**Volume per atom, band gap, density and formation energy computed for crystals of space group Cm**

The table lists volume per atom, band gap, density and formation energy for 6 crystals of space group Cm, calculated with LDA in CP2K 2026.2.

| crystal | volume per atom (Å³) | band gap (eV) | density (g/cm³) | formation energy (eV/atom) |
|---|---|---|---|---|
| Al3B3AsN5 | 12.005 | 0.00 | 2.978 | -0.768 |
| Ga4AsN3 | 13.617 | 0.00 | 6.034 | -0.388 |
| SiGe2Sn | 23.679 | 0.16 | 5.120 | 0.068 |
| Si5Ge2Sn | 21.545 | 0.35 | 3.896 | 0.066 |
| SiGe | 20.607 | 0.45 | 4.058 | 0.012 |
| GeSnC2 | 13.222 | 2.32 | 6.762 | 0.636 |

- Of the crystals in the table, 3 contain tin. Their mean band gap is 0.94 eV, compared with 0.15 eV for the others.
- The data show a tendency for a larger band gap to go with a higher formation energy.
- Compare SiGe (band gap 0.45 eV, formation energy 0.012 eV/atom) with SiGe2Sn (band gap 0.16 eV, formation energy 0.068 eV/atom). Here the crystal with the larger band gap has the lower formation energy.

With LDA, calculated volumes usually fall slightly below measured ones, which makes the densities slightly too high.